Bulk modulus, transverse speed of sound, elastic constant C33 and mean nearest-neighbour distance for a set of crystals of space group P3m1

For 9 crystals of space group P3m1, the table gives bulk modulus, transverse speed of sound, elastic constant C33 and mean nearest-neighbour distance as calculated with PET-OMat-S in UPET. These results say nothing about whether every crystal listed can be made. Some of them exist only on paper.

```json
[
  {"crystal": "Al6Sb3As2P", "bulk modulus (GPa)": 57, "transverse speed of sound (km/s)": 2.94, "C33 (GPa)": 118.3, "mean nearest-neighbour distance (Å)": 2.53},
  {"crystal": "SiGe2", "bulk modulus (GPa)": 67, "transverse speed of sound (km/s)": 3.42, "C33 (GPa)": 147.9, "mean nearest-neighbour distance (Å)": 2.43},
  {"crystal": "HgSnN2", "bulk modulus (GPa)": 98, "transverse speed of sound (km/s)": 2.00, "C33 (GPa)": 193.6, "mean nearest-neighbour distance (Å)": 2.13},
  {"crystal": "Si14GeC", "bulk modulus (GPa)": 88, "transverse speed of sound (km/s)": 4.72, "C33 (GPa)": 210.8, "mean nearest-neighbour distance (Å)": 2.28},
  {"crystal": "ZrNb2CN2", "bulk modulus (GPa)": 261, "transverse speed of sound (km/s)": 4.20, "C33 (GPa)": 369.5, "mean nearest-neighbour distance (Å)": 2.24},
  {"crystal": "Mg2Zn2SeS3", "bulk modulus (GPa)": 58, "transverse speed of sound (km/s)": 2.62, "C33 (GPa)": 102.5, "mean nearest-neighbour distance (Å)": 2.41},
  {"crystal": "Hg3TeSe2", "bulk modulus (GPa)": 37, "transverse speed of sound (km/s)": 1.35, "C33 (GPa)": 64.9, "mean nearest-neighbour distance (Å)": 2.74},
  {"crystal": "HfMoN2", "bulk modulus (GPa)": 272, "transverse speed of sound (km/s)": 3.61, "C33 (GPa)": 570.4, "mean nearest-neighbour distance (Å)": 2.23},
  {"crystal": "GePb2C", "bulk modulus (GPa)": 46, "transverse speed of sound (km/s)": 1.32, "C33 (GPa)": 68.0, "mean nearest-neighbour distance (Å)": 2.42}
]
```

The mean nearest-neighbour distance ranges from 2.13 Å for HgSnN2 to 2.74 Å for Hg3TeSe2. The mean nearest-neighbour distance mostly falls as the bulk modulus rises: a higher bulk modulus tends to mean a smaller mean nearest-neighbour distance. One exception is Al6Sb3As2P. Its bulk modulus is higher than that of GePb2C, 57 GPa against 46 GPa, but its mean nearest-neighbour distance is larger, 2.53 Å against 2.42 Å.